Below are 10 crystals that contain magnesium with their band gaps, calculated with PBE0@PBE using GPAW. The geometries used here had been relaxed with PBEsol first. The mean atomic mass comes straight from the formula, not from the calculations.

| crystal | band gap (eV) | mean atomic mass (u) |
|---|---|---|
| Mg3CdF8 (Cmmm) | 7.84 | 28.11 |
| MgF2 (rutile) | 10.14 | 20.77 |
| CaMg2Bi2 (P-3m1) | 1.71 | 101.33 |
| MgCdSn2O6 (R3) | 4.05 | 47.01 |
| Mg2Zn6TeSeS6 (Cm) | 2.33 | 52.49 |
| Cs2Mg2I3Br3 (Pm) | 5.35 | 93.48 |
| MgZnTe2 (R3m) | 2.88 | 86.22 |
| MgGa2GeN4 (I-4) | 3.91 | 36.55 |
| MgSnAs2 (I-42d) | 1.76 | 73.21 |
| MgZnSe2 (P3m1) | 3.39 | 61.91 |

On the whole, the band gap drops as the mean atomic mass rises, though not in every case. Cs2Mg2I3Br3 and Mg2Zn6TeSeS6 go against this. Cs2Mg2I3Br3 has the higher mean atomic mass (93.48 u against 52.49 u), yet its band gap is larger (5.35 eV against 2.33 eV). The range of band gap runs from 1.71 eV for CaMg2Bi2 up to 10.14 eV for MgF2.